# Nitrogen vacancies in crystals that contain nitrogen: calculated maximum shift of a host atom and outward shift of the neighbours

We calculate the maximum shift of a host atom and outward shift of the neighbours of 10 nitrogen vacancies in crystals that contain nitrogen with GFN1-xTB, using tblite, and collect the results in the table below.

| crystal | crystal structure | defect | max. shift of a host atom (Å) | mean outward shift of neighbours (Å) |
|---|---|---|---|---|
| HfTi3C2N2 | Pmm2 | N vacancy (site 1 of 2), cell of 31 atoms | 0.026 | -0.01 |
| Ti2CN | R-3m | N vacancy, cell of 27 atoms | 0.028 | -0.01 |
| V2N | P-31m | N vacancy (site 1 of 2), cell of 26 atoms | 0.043 | -0.03 |
| Ti4CN3 | Cmmm | N vacancy (site 2 of 2), cell of 31 atoms | 0.054 | -0.04 |
| V4C3N | Pm-3m | N vacancy, cell of 31 atoms | 0.067 | -0.07 |
| Hf2Ti6CN7 | I4/mmm | N vacancy (site 2 of 3), cell of 31 atoms | 0.072 | -0.03 |
| Ti2N | I4_1/amd | N vacancy, cell of 29 atoms | 0.093 | -0.03 |
| ZrTi5N6 | C2/m | N vacancy (next to 5 Ti and 1 Zr), cell of 35 atoms | 0.122 | -0.07 |
| ZrTi7N4 | Amm2 | N vacancy (site 1 of 3), cell of 23 atoms | 0.132 | -0.03 |
| GaN | wurtzite | N vacancy, +3.6% biaxial strain in the (0001) plane, cell of 35 atoms | 0.190 | -0.17 |

As the maximum shift of a host atom rises, the outward shift of the neighbours tends to fall. The tendency breaks for the N vacancy in ZrTi7N4 and the N vacancy in V4C3N. With 0.132 Å against 0.067 Å, the maximum shift of a host atom of the N vacancy in ZrTi7N4 is larger, yet its outward shift of the neighbours (-0.03 Å) is larger than that of the N vacancy in V4C3N (-0.07 Å). The trend also fails for the N vacancy in Ti2N and the N vacancy in Ti4CN3. Here the N vacancy in Ti2N reaches a larger maximum shift of a host atom than the N vacancy in Ti4CN3 does (0.093 Å and 0.054 Å), while the outward shift of the neighbours of the N vacancy in Ti2N is larger than that of the N vacancy in Ti4CN3 (-0.03 Å and -0.04 Å). Averaged over the 5 crystals that contain carbon, the maximum shift of a host atom comes to 0.049 Å. The other crystals give a mean of 0.116 Å.